## A table of distance to the site's neighbours and maximum gap near the Fermi level for point defects in crystals that contain germanium

The table below lists 17 point defects in crystals that contain germanium with their distance to the site's neighbours and maximum gap near the Fermi level, all of them calculated with rVV10 in the unnamed plane-wave code.

```
crystal      crystal structure                                              defect  mean distance to neighbours (Å)  max. gap near the Fermi level (eV)
GeS                       Pnma                          Sn-doped, cell of 32 atoms                            2.687                                1.31
GeSe                      Pnma                           O-doped, cell of 32 atoms                            2.042                                0.96
Ge2SeS                      Pm                                            12.5% As                            2.583                                0.80
Ge2SnPbSe4                  Pm  6.25% Cl, +2.25% biaxial strain in the (001) plane                            2.946                                0.63
GeSnSeS                     Pm                          Ga-doped, cell of 32 atoms                            2.546                                0.61
Sc2GeSb2Te7               P3m1                           I-doped, cell of 36 atoms                            3.062                                0.59
Sc2Ge2Te5                P-3m1                          Zn-doped, cell of 36 atoms                            3.306                                0.57
GeSnSe2                 Pmn2_1                          Br-doped, cell of 32 atoms                            2.992                                0.51
Ge4TeSe2S                   Pm                          As-doped, cell of 32 atoms                            2.605                                0.51
Ge4SnTe4S                  R3m                          Bi-doped, cell of 30 atoms                            2.883                                0.45
GeSb4Te6S                P-3m1                          Hf-doped, cell of 36 atoms                            2.952                                0.40
GeBi4Te7                 P-3m1                           S-doped, cell of 36 atoms                            2.819                                0.39
GeBi2Te4                  R-3m                                              25% Hg                            3.231                                0.31
GeSb2Te4                   R3m                          Na-doped, cell of 49 atoms                            3.108                                0.29
Ge2Sb2Te5                P-3m1                          Bi-doped, cell of 36 atoms                            3.171                                0.26
ScGe2SbTe5                P3m1                          Bi-doped, cell of 36 atoms                            3.064                                0.25
Ge2As2Te5                P-3m1                          Sb-doped, cell of 36 atoms                            3.097                                0.24
```

Looking across the table, a larger distance to the site's neighbours tends to come with a smaller maximum gap near the Fermi level. Compare I-doped Sc2GeSb2Te7 with S-doped GeBi4Te7. The distance to the site's neighbours is larger for I-doped Sc2GeSb2Te7 (3.062 Å against 2.819 Å), but the maximum gap near the Fermi level of I-doped Sc2GeSb2Te7 is larger (0.59 eV against 0.39 eV). We see the same kind of exception again with Zn-doped Sc2Ge2Te5 and Bi-doped ScGe2SbTe5. Here Zn-doped Sc2Ge2Te5 has the larger distance to the site's neighbours, 3.306 Å against 3.064 Å for Bi-doped ScGe2SbTe5, so you might expect its maximum gap near the Fermi level to follow, but the maximum gap near the Fermi level of Zn-doped Sc2Ge2Te5 is larger, at 0.57 eV compared with 0.25 eV. The 6 crystals that contain selenium have a mean distance to the site's neighbours of 2.619 Å, while the others average 3.035 Å. If you run down the column, Zn-doped Sc2Ge2Te5 has the largest distance to the site's neighbours at 3.306 Å, and O-doped GeSe has the smallest at 2.042 Å.